Fermi velocity, density and mean nearest-neighbour distance of crystals of two elements

Here we look at 8 crystals of two elements. Their Fermi velocity, density and mean nearest-neighbour distance, given in the table, come from calculations with RPBE+SOC carried out in VASP. Note that the column for the mean atomic mass comes from the formula alone and not from the calculations.

| crystal | mean Fermi velocity (×10⁵ m/s) | density (g/cm³) | mean atomic mass (u) | mean nearest-neighbour distance (Å) |
|---|---|---|---|---|
| TiAl3 (P4/mmm) | 4.0 | 3.18 | 32.2 | 2.815 |
| Al3Rh (P4/mmm) | 7.1 | 4.90 | 46.0 | 2.677 |
| Al3Ag (P4/mmm) | 10.8 | 4.57 | 47.2 | 2.888 |
| Al3Cu (P4/mmm) | 11.0 | 3.89 | 36.1 | 2.694 |
| WN (WC type) | 6.2 | 15.58 | 98.9 | 2.217 |
| NbC (rock salt) | 7.9 | 7.64 | 52.5 | 2.251 |
| ZrC (rock salt) | 5.4 | 6.47 | 51.6 | 2.367 |
| VN (WC type) | 2.3 | 6.14 | 32.5 | 2.076 |

Of all the crystals in the table, Al3Ag has the largest mean nearest-neighbour distance, 2.888 Å, and VN the smallest, 2.076 Å. The density and the mean nearest-neighbour distance tend to move in opposite directions: where the density is higher, the mean nearest-neighbour distance is usually smaller. NbC and VN go against this tendency. NbC has the higher density (7.64 g/cm³ against 6.14 g/cm³), yet its mean nearest-neighbour distance is larger: 2.251 Å against 2.076 Å.